The table below lists the static permittivity and band gap of 9 crystals of space group P-43m, calculated with PBEsol in the unnamed code. With PBEsol, calculated band gaps tend to come out smaller than measured values.

```json
[
  {"crystal": "Hf3GeO8", "static relative permittivity": 20.58, "band gap (eV)": 4.3},
  {"crystal": "Be4Se3O", "static relative permittivity": 9.79, "band gap (eV)": 1.4},
  {"crystal": "Al3InN4", "static relative permittivity": 9.53, "band gap (eV)": 2.5},
  {"crystal": "Zn4SeS3", "static relative permittivity": 9.35, "band gap (eV)": 1.8},
  {"crystal": "MgBe3Te4", "static relative permittivity": 8.88, "band gap (eV)": 2.0},
  {"crystal": "Mg3ZnTe4", "static relative permittivity": 8.80, "band gap (eV)": 1.8},
  {"crystal": "MgZn3S4", "static relative permittivity": 8.43, "band gap (eV)": 2.3},
  {"crystal": "Mg3ZnSe4", "static relative permittivity": 7.99, "band gap (eV)": 2.1},
  {"crystal": "Mg3ZnS4", "static relative permittivity": 7.28, "band gap (eV)": 2.9}
]
```

At the top of the static permittivity range sits Hf3GeO8 with 20.58. At the bottom is Mg3ZnS4 with 7.28. Sorting by band gap does not bring the static permittivities into any recognisable pattern. Splitting the table, the 5 crystals that contain magnesium average 8.28 in static permittivity, while the remaining ones average 12.31. The series Mg3ZnS4 7.28, Mg3ZnSe4 7.99, Mg3ZnTe4 8.80 replaces one element by the next one down its group, and static permittivity grows at each step.